The table below lists defect formation energy and maximum shift of a host atom for 11 sulfur vacancies, all calculated with PET-MAD-S 1.6+D3(BJ) in UPET.

```json
[
  {"crystal": "Sb4Te3S3", "crystal structure": "–", "defect": "S vacancy (3-fold site), sheet, cell of 19 atoms", "defect formation energy (eV)": 1.3, "max. shift of a host atom (Å)": 0.207},
  {"crystal": "InSb3S6", "crystal structure": "R3m", "defect": "S vacancy (site 1 of 6), cell of 29 atoms", "defect formation energy (eV)": 1.5, "max. shift of a host atom (Å)": 0.447},
  {"crystal": "Mo2TeSe2S", "crystal structure": "P3m1", "defect": "S vacancy, cell of 23 atoms", "defect formation energy (eV)": 3.7, "max. shift of a host atom (Å)": 0.047},
  {"crystal": "ZnCd2HgS4", "crystal structure": "P3m1", "defect": "S vacancy (next to 1 Cd and 3 Hg), cell of 31 atoms", "defect formation energy (eV)": 1.7, "max. shift of a host atom (Å)": 0.624},
  {"crystal": "Hf2SnSe3S3", "crystal structure": "P3m1", "defect": "S vacancy (site 2 of 3), cell of 62 atoms", "defect formation energy (eV)": 2.3, "max. shift of a host atom (Å)": 0.630},
  {"crystal": "Zn6SeS5", "crystal structure": "P3m1", "defect": "S vacancy (site 3 of 5), cell of 35 atoms", "defect formation energy (eV)": 4.3, "max. shift of a host atom (Å)": 0.665},
  {"crystal": "WSeS", "crystal structure": "P-6m2", "defect": "S vacancy, cell of 23 atoms", "defect formation energy (eV)": 3.9, "max. shift of a host atom (Å)": 0.085},
  {"crystal": "SrBiS2F", "crystal structure": "–", "defect": "S vacancy (5-fold site), sheet, cell of 19 atoms", "defect formation energy (eV)": 2.3, "max. shift of a host atom (Å)": 0.656},
  {"crystal": "W4SeS7", "crystal structure": "Cm", "defect": "S vacancy (site 5 of 7), cell of 23 atoms", "defect formation energy (eV)": 3.8, "max. shift of a host atom (Å)": 0.059},
  {"crystal": "MoSeS", "crystal structure": "P-6m2", "defect": "S vacancy, cell of 23 atoms", "defect formation energy (eV)": 3.3, "max. shift of a host atom (Å)": 0.106},
  {"crystal": "HfSn3SeS7", "crystal structure": "P3m1", "defect": "S vacancy (site 3 of 7), cell of 35 atoms", "defect formation energy (eV)": 1.9, "max. shift of a host atom (Å)": 0.643}
]
```

The S vacancy in Zn6SeS5 comes out on top for defect formation energy with 4.3 eV, while the S vacancy in Sb4Te3S3 sits at the bottom with 1.3 eV. Knowing the maximum shift of a host atom of a crystal here tells you little about its defect formation energy. The maximum shift of a host atom hardly differs between the S vacancy in Zn6SeS5 (0.665 Å) and the S vacancy in SrBiS2F (0.656 Å), while the defect formation energy clearly does (4.3 eV and 2.3 eV). Taking the 7 crystals that contain selenium as one group, their mean defect formation energy is 3.3 eV, while the rest of the table averages 1.7 eV.

We treat the defects as neutral and take the pure elements as the source and sink for exchanged atoms.